9 crystals of four elements with their band gaps, calculated with PBEsol+D3 in PySCF. The structures used had been relaxed with PBE+D3(BJ). Unlike the other columns, mean atomic mass follows directly from the formula. As is usual for PBEsol+D3, the band gaps here are likely smaller than measured.

| crystal | structure | band gap (eV) | mean atomic mass (u) |
|---|---|---|---|
| AlB3PN3 | Pmm2 | 1.31 | 16.55 |
| Al3B3PN5 | P3m1 | 1.12 | 17.87 |
| Al2B4PN5 | Amm2 | 0.88 | 16.52 |
| Al2B4SbN5 | Amm2 | 0.53 | 24.08 |
| BiSb3Te2Se4 | Pm | 0.20 | 114.53 |
| BiSb3Te3Se3 | Cm | 0.16 | 119.40 |
| Ge2Sn2SeS7 | P3m1 | 0.00 | 57.17 |
| PrBiS2Cl2 | P4mm | 0.00 | 80.82 |
| PrBiSe2Cl2 | P4mm | 0.00 | 96.46 |

On the whole, the higher the mean atomic mass, the smaller the band gap. Against the trend, BiSb3Te2Se4 has a higher mean atomic mass than Ge2Sn2SeS7, 114.53 u against 57.17 u, while its band gap of 0.20 eV is larger than the 0.00 eV of Ge2Sn2SeS7. Averaged over the 3 crystals that contain phosphorus, band gap is 1.10 eV. The remaining crystals average 0.15 eV.